## Calculated change in volume per atom and distance to the site's neighbours of point defects in crystals that contain germanium

For 7 point defects in crystals that contain germanium, tblite calculations at the GFN1-xTB level give the change in volume per atom and distance to the site's neighbours shown below.

```
crystal    crystal structure                                             defect  change in volume (%)  mean distance to neighbours (Å)
SiGe5Sn2                P3m1                                             25% Sb                 0.396                            2.647
SiGe                wurtzite                         Sb-doped, cell of 36 atoms                 0.412                            2.639
Si4Ge3Sn                Pmm2   6.25% P, +4.5% biaxial strain in the (010) plane                -0.578                            2.548
Ge                      R-3m  12.5% Ga, +1.6% biaxial strain in the (111) plane                 1.253                            2.546
Si5Ge6Sn                P31m                          P-doped, cell of 36 atoms                -0.943                            2.448
Si3Ge5Sn2                R3m                                              20% C               -11.118                            2.285
Si2GeSn                  R3m                          C-doped, cell of 28 atoms                -5.039                            2.141
```

Of all entries, SiGe5Sn2 with 25% Sb has the largest distance to the site's neighbours (2.647 Å) and C-doped Si2GeSn the smallest (2.141 Å). The distance to the site's neighbours is mostly larger where the change in volume per atom is larger. Compare Ge with 12.5% Ga with SiGe5Sn2 with 25% Sb. With 1.253 %, Ge with 12.5% Ga has the larger change in volume per atom (against 0.396 %), yet its distance to the site's neighbours of 2.546 Å is smaller than the 2.647 Å of SiGe5Sn2 with 25% Sb.